## Table of effective hole mass, effective electron mass and band gap for crystals that contain phosphorus

The table lists the effective hole mass, effective electron mass and band gap of 16 crystals that contain phosphorus, calculated with PBEsol in VASP.

| crystal | structure | hole mass (mₑ) | electron mass (mₑ) | band gap (eV) |
|---|---|---|---|---|
| Ba2Na3SrP3 | Amm2 | 0.304 | 0.33 | 0.956 |
| LiBePS4 | I-4 | 1.136 | 1.34 | 2.614 |
| Al3GaIn4As4P4 | P1 | 0.159 | 0.08 | 0.926 |
| Ga10SbAs2P7 | Pm | 0.203 | 0.10 | 0.525 |
| AlGa3TlP5 | R3m | 0.216 | 0.09 | 0.580 |
| Ag5PS4 | Cmc2_1 | 0.715 | 0.25 | 0.735 |
| Cd2Ag2AsPO8 | Amm2 | 1.944 | 0.30 | 0.406 |
| Ca8Bi3PO2 | Amm2 | 0.225 | 0.22 | 0.895 |
| B6P5N | Cm | 0.308 | 0.34 | 1.081 |
| Al2In3BSb3P3 | P31m | 0.157 | 0.10 | 0.335 |
| Ca4SbPO | Amm2 | 0.380 | 0.24 | 0.944 |
| Be2SiSnP4 | I-4 | 0.258 | 0.32 | 0.767 |
| Al6Ga4In2As3P9 | P1 | 0.234 | 0.33 | 1.241 |
| KZnP | P-6m2 | 0.242 | 0.14 | 0.827 |
| Mg3PH3 | Pm-3m | 0.701 | 0.28 | 2.202 |
| HfGeSn2P4 | Cm | 0.590 | 0.63 | 0.351 |

Of the crystals listed, LiBePS4 has the largest effective electron mass (1.34 mₑ) and Al3GaIn4As4P4 the smallest (0.08 mₑ). Crystals with a larger effective hole mass tend to have a larger effective electron mass. An exception is Ca4SbPO: its effective hole mass is larger than that of Al6Ga4In2As3P9 (0.380 mₑ against 0.234 mₑ), yet its effective electron mass is smaller (0.24 mₑ against 0.33 mₑ).